Surface energy and ionisation energy of films with (10-10) faces

The table below lists surface energy and ionisation energy for 12 films with (10-10) faces. All values are calculated, using PBE in CP2K.

| crystal | crystal structure | film | surface energy (J/m²) | ionisation energy (eV) |
|---|---|---|---|---|
| K2TiF6(10-10) | P-3m1 | 10.1 Å | 0.2 | 7.451 |
| LaI3(10-10) | P6_3/m | 7.9 Å | 0.0 | 6.354 |
| V2Tl4O7(10-10) | P-3m1 | 10.5 Å | 0.2 | 5.752 |
| ZnSe(10-10) | wurtzite | 10.5 Å | 0.3 | 5.705 |
| Zn2SeS(10-10) | P6_3mc | 6.8 Å | 0.4 | 5.680 |
| HgSe(10-10) | P3_221 | 8.7 Å | 0.4 | 5.497 |
| InP(10-10) | wurtzite | 14.4 Å | 0.5 | 5.287 |
| GaP(10-10) | wurtzite | 10.1 Å | 0.7 | 5.262 |
| MgO(10-10) | P6_3/mmc | 18.3 Å | 1.1 | 5.188 |
| ZnS(10-10) | P6_3mc | 11.1 Å | 0.7 | 5.109 |
| Al3GaIn2N6(10-10) | P31m | 4.9 Å | 1.6 | 4.953 |
| SiSnC2(10-10) | P6_3mc | 5.8 Å | 1.5 | 4.779 |

Of all these crystals, Al3GaIn2N6(10-10) has the highest surface energy and LaI3(10-10) the lowest. The values are 1.6 J/m² and 0.0 J/m². If you sort by surface energy, the ionisation energy mostly drops as you go. A higher surface energy tends to mean a lower ionisation energy. The trend breaks for K2TiF6(10-10) and LaI3(10-10). Their surface energies are 0.2 J/m² and 0.0 J/m², their ionisation energies 7.451 eV and 6.354 eV. So K2TiF6(10-10) has the higher surface energy but a higher ionisation energy.